Using VASP with r2SCAN+rVV10, we calculated the electron affinity, ionisation energy and band gap of 8 single layers. The table summarizes the values. Before these calculations, the structures were relaxed with r2SCAN.

```
crystal        electron affinity (eV)  ionisation energy (eV)  band gap (eV)
CdMoSO6                         5.828                   9.133           3.31
ZrSe2                           5.135                   6.030           0.89
HfS2                            5.048                   6.737           1.69
ZrHf3Te2Se4S2                   4.898                   5.322           0.42
Hf4Te5Se3                       4.769                   4.928           0.16
CdMoTeO6                        4.760                   8.340           3.58
PbBr2                           4.127                   7.282           3.15
WTe2                            3.800                   4.911           1.11
```

The band gap ranges from 0.16 eV for Hf4Te5Se3 to 3.58 eV for CdMoTeO6. In most cases, a higher ionisation energy goes together with a larger band gap. Comparing ZrHf3Te2Se4S2 with WTe2 shows an exception. The ionisation energy of ZrHf3Te2Se4S2 is higher (5.322 eV against 4.911 eV), while its band gap is smaller (0.42 eV against 1.11 eV). Of the crystals in the table, 3 contain selenium. Their mean band gap is 0.49 eV, while the remaining crystals average 2.57 eV.